For 6 crystals of three elements, shortest interatomic distance and density were calculated with PBE+D3(BJ), using the unnamed code. The table gives the results. Mean atomic masses come from the formulas, not from the calculations.

```json
[
  {"crystal": "Ba2HfO4", "structure": "I4/mmm", "mean atomic mass (u)": 74, "shortest distance (Å)": 2.09, "density (g/cm³)": 7.34},
  {"crystal": "Ge2Sb2Te5", "structure": "P-3m1", "mean atomic mass (u)": 114, "shortest distance (Å)": 2.83, "density (g/cm³)": 6.30},
  {"crystal": "GeSb2Te4", "structure": "R-3m", "mean atomic mass (u)": 118, "shortest distance (Å)": 2.96, "density (g/cm³)": 6.56},
  {"crystal": "SnSb2Te4", "structure": "R-3m", "mean atomic mass (u)": 125, "shortest distance (Å)": 3.01, "density (g/cm³)": 6.58},
  {"crystal": "GeSb4Te7", "structure": "P-3m1", "mean atomic mass (u)": 121, "shortest distance (Å)": 2.97, "density (g/cm³)": 6.57},
  {"crystal": "CsV3Sb5", "structure": "P6/mmm", "mean atomic mass (u)": 99, "shortest distance (Å)": 2.72, "density (g/cm³)": 6.35}
]
```

The order by mean atomic mass and the order by shortest interatomic distance agree without exception. Split the table into the 3 crystals that contain germanium and the rest. The mean shortest interatomic distance is 2.92 Å in the first group and 2.61 Å in the second. The shortest interatomic distance ranges from 2.09 Å for Ba2HfO4 to 3.01 Å for SnSb2Te4.